Values of volume per atom, density and formation energy are given for 11 crystals of four elements. They were obtained from PBEsol calculations run in Quantum ESPRESSO 7.5. The column of mean atomic mass is obtained directly from the composition.

```
crystal      structure  volume per atom (Å³)  density (g/cm³)  formation energy (eV/atom)  mean atomic mass (u)
TiV2MoN4          P3m1                  9.02            6.941                     -1.2495                  37.7
Hf2SiGeO8         Cmm2                 10.49            7.726                     -2.8234                  48.8
LiTa2InN4        I-4m2                 10.51           10.661                     -0.7255                  67.5
LaSc2AlO6           R3                 11.38            5.132                     -3.4403                  35.2
GaInC3N6           R3c                 12.70            3.622                     -0.0282                  27.7
Ba2TaRuO6       P4/mmm                 13.16            8.232                     -2.5350                  65.3
NiPd2RuGe2       P-6m2                 13.64           10.508                     -0.2768                  86.3
CoNiSi2Ge2        R-3m                 13.70            6.447                     -0.3619                  53.2
Ti2TaNbRu4      P4/mmm                 14.76           10.884                     -0.5078                  96.7
Ti2NiPtGe2         R3m                 15.95            8.587                     -0.7959                  82.5
In2Ag5Au2Pd         Pm                 17.52           12.032                     -0.0360                 126.9
```

No crystal in the table exceeds In2Ag5Au2Pd in volume per atom (17.52 Å³), and none falls below TiV2MoN4 (9.02 Å³). Crystals with a larger volume per atom tend to have a higher mean atomic mass.

Counter to this, GaInC3N6 combines a larger volume per atom than Hf2SiGeO8 (12.70 Å³ against 10.49 Å³) with a lower mean atomic mass (27.7 u against 48.8 u). Comparison of CoNiSi2Ge2 with LiTa2InN4 gives a further exception. For volume per atom, CoNiSi2Ge2 gives 13.70 Å³ and LiTa2InN4 gives 10.51 Å³, so CoNiSi2Ge2 has the larger volume per atom. For mean atomic mass, CoNiSi2Ge2 gives 53.2 u and LiTa2InN4 gives 67.5 u, so the mean atomic mass of CoNiSi2Ge2 is lower. For the 3 members that contain nitrogen, the mean volume per atom is 10.74 Å³. For all other members it is 13.82 Å³.